Calculated formation energy and band gap for a set of crystals of space group Cm

This table gives calculated values of the formation energy and band gap for 10 crystals of space group Cm. The calculations used PBEsol and were carried out in the unnamed plane-wave code.

```
crystal	formation energy (eV/atom)	band gap (eV)
W3Ge2SnO15	-1.836	1.95
MgCdS2	-1.033	2.01
Ta3CN2	-1.006	0.00
MgCdSe2	-0.889	1.43
MgCdTe2	-0.601	1.45
B2AsP	-0.217	0.92
AlInSbN	-0.191	0.00
GaInB6P4N4	-0.130	0.00
Pb4Se3S5	-0.001	0.00
Si5Sn2C5	0.644	0.00
```

The table shows a tendency for the formation energy to decrease as the band gap increases, such that crystals with a larger band gap mostly have a lower formation energy. A counterexample is provided by B2AsP and Ta3CN2. With a band gap of 0.92 eV, B2AsP exceeds the 0.00 eV of Ta3CN2 in this respect, yet its formation energy is higher: -0.217 eV/atom, as opposed to -1.006 eV/atom for Ta3CN2. On average, the band gap is 1.63 eV for the 3 crystals that contain cadmium and 0.41 eV for the others.